This table holds surface energy and mean nearest-neighbour distance for 11 films with (110) faces, each obtained from PET-OMat-S+D3(BJ) calculations run in UPET.

```
crystal          crystal structure    film  surface energy (J/m²)  mean nearest-neighbour distance (Å)
YN(110)                  rock salt  15.6 Å                  2.595                               2.3377
ZnS(110)               zinc blende  17.1 Å                  0.690                               2.3055
MgSiN2(110)                  I-42d   8.2 Å                  2.533                               1.7942
CsCl(110)                rock salt   7.5 Å                  0.263                               3.4432
AgGaS2(110)                  I-42d   8.2 Å                  0.584                               2.3065
RhSb3(110)                    Im-3  16.3 Å                  1.286                               2.5891
RbCl(110)                CsCl type  13.7 Å                  0.293                               3.3916
Hf2InPt2Sb(110)              I-42d   6.7 Å                  2.010                               2.7010
Rb2ICl(110)                 P4/mmm  14.6 Å                  0.222                               3.4759
HgTe(110)              zinc blende  11.8 Å                  0.272                               2.8042
KCl(110)                 rock salt  11.0 Å                  0.371                               3.0874
```

Of all entries, Rb2ICl(110) reaches the largest mean nearest-neighbour distance (3.4759 Å), while MgSiN2(110) has the smallest (1.7942 Å). Where the surface energy is higher, the mean nearest-neighbour distance is usually smaller. The trend breaks for Hf2InPt2Sb(110) and AgGaS2(110). Although the surface energy of Hf2InPt2Sb(110) is higher, at 2.010 J/m² against 0.584 J/m², its mean nearest-neighbour distance of 2.7010 Å is larger than the 2.3065 Å of AgGaS2(110). YN(110) is another exception. Its surface energy is higher than that of ZnS(110) (2.595 J/m² against 0.690 J/m²), yet its mean nearest-neighbour distance is larger than that of ZnS(110) (2.3377 Å against 2.3055 Å).